### Band gaps in a set of crystals that contain zinc

We consider 7 crystals that contain zinc. Their band gaps were calculated with ABINIT at the PBE+D2 level and are listed below. Before the present calculations, all structures were relaxed with PBEsol. The column with the mean atomic mass requires no calculation, since it is determined by the formula alone.

```
crystal	structure	mean atomic mass (u)	band gap (eV)
Mg3ZnSi4N8	P1	23	3.8
MgZnSi2N4	Pc	25	3.6
MgZn3Si4N8	P1	28	3.5
ZnSiN2	Pna2_1	30	3.5
ZnS	zinc blende	49	2.2
MgZnO2	P3m1	30	1.9
Zn3TeS2	R3	65	1.1
```

Of the crystals listed, Mg3ZnSi4N8 has the largest band gap, 3.8 eV, and Zn3TeS2 the smallest, 1.1 eV. A tendency can be seen in the table: a larger band gap mostly comes with a lower mean atomic mass. Not every pair follows this pattern. For ZnS the band gap is 2.2 eV and for MgZnO2 it is 1.9 eV, so ZnS has the larger band gap, yet the mean atomic mass of ZnS, 49 u, is higher than the 30 u of MgZnO2. A mean band gap of 3.6 eV is found for the 4 crystals that contain silicon, compared with 1.7 eV for the rest.